For 19 crystals that contain silicon, the elastic constant C33 and Young's modulus were calculated with PBEsol using Quantum ESPRESSO 7.5, and the results are collected in the table below.

```
crystal	C33 (GPa)	Young's modulus (GPa)
MgSiAs2 (I-42d)	68.1	70.5
LaNbSiGeO8 (I-4m2)	444.5	142.6
GeSiC2 (P-4m2)	351.3	394.4
Co3PtSi4 (R3)	383.2	235.0
HfSi5N8 (R-3m)	528.6	460.8
ZrSiS (P4/nmm)	235.7	234.7
SiGe (P-3m1)	185.4	130.6
PdSi2 (I4/mcm)	231.6	101.3
Si3Ge (P-4m2)	146.2	145.8
TaSi2C3 (I-4m2)	319.8	215.0
ZrNbSi (P3m1)	220.3	95.3
Si4SnC5 (I-4)	350.9	380.3
ZrSiSe (P4/nmm)	138.0	199.1
BaMg2Si2 (I4/mmm)	81.5	97.5
NbMoSi (P3m1)	258.2	126.7
SiO2 (P4_2/mnm)	701.1	508.1
Cd2SiGeN4 (P3m1)	354.0	147.3
Zr2NbSi2 (P4/mbm)	241.7	272.4
ZrSiC2 (P6_3mc)	251.5	123.7
```

Crystals with a higher elastic constant C33 tend to have a higher Young's modulus as well, although the relation is not strict. Compared with Zr2NbSi2, LaNbSiGeO8 has the higher elastic constant C33 (444.5 GPa against 241.7 GPa) and nevertheless the lower Young's modulus (142.6 GPa against 272.4 GPa), contrary to the tendency. The same irregularity appears for ZrSiC2 relative to ZrSiSe. Here ZrSiC2 has the higher elastic constant C33 of the two, with 251.5 GPa against 138.0 GPa, and yet its Young's modulus is lower, amounting to 123.7 GPa as against 199.1 GPa for ZrSiSe. A similar elastic constant C33, 351.3 GPa for GeSiC2 and 354.0 GPa for Cd2SiGeN4, does not imply a similar Young's modulus: the values are 394.4 GPa and 147.3 GPa.